Each row is one of 8 films with (101) faces that contain silicon. The columns give the mean nearest-neighbour distance and surface energy. These are calculated values (PET-OMAD-S, UPET 0.3.1).

```
crystal       crystal structure    film  mean nearest-neighbour distance (Å)  surface energy (J/m²)
CoIrSi4(101)             P4/mmm  12.8 Å                                2.287                    1.3
WSi2(101)                I4/mmm  11.9 Å                                2.554                    2.4
NiRuSi4(101)             P4/mmm   6.4 Å                                2.306                    1.3
Nb4CoSi(101)             P4/mcc   7.7 Å                                2.511                    2.4
TiV4Si3(101)             I4/mcm   8.5 Å                                2.450                    2.3
Ta2Si(101)               I4/mcm   9.7 Å                                2.567                    2.7
Hf2Si(101)               I4/mcm   6.0 Å                                2.674                    2.2
CoNiSi4(101)             P4/mmm  12.4 Å                                2.284                    1.5
```

Hf2Si(101) has the largest mean nearest-neighbour distance in the table, with 2.674 Å. CoNiSi4(101) has the smallest mean nearest-neighbour distance, with 2.284 Å. As a rule, a larger mean nearest-neighbour distance comes with a higher surface energy. There may be exceptions. The trend is not strict. For Hf2Si(101) the mean nearest-neighbour distance is 2.674 Å, for Nb4CoSi(101) it is 2.511 Å. So Hf2Si(101) has the larger mean nearest-neighbour distance. But the surface energy of Hf2Si(101) (2.2 J/m²) is lower than that of Nb4CoSi(101) (2.4 J/m²).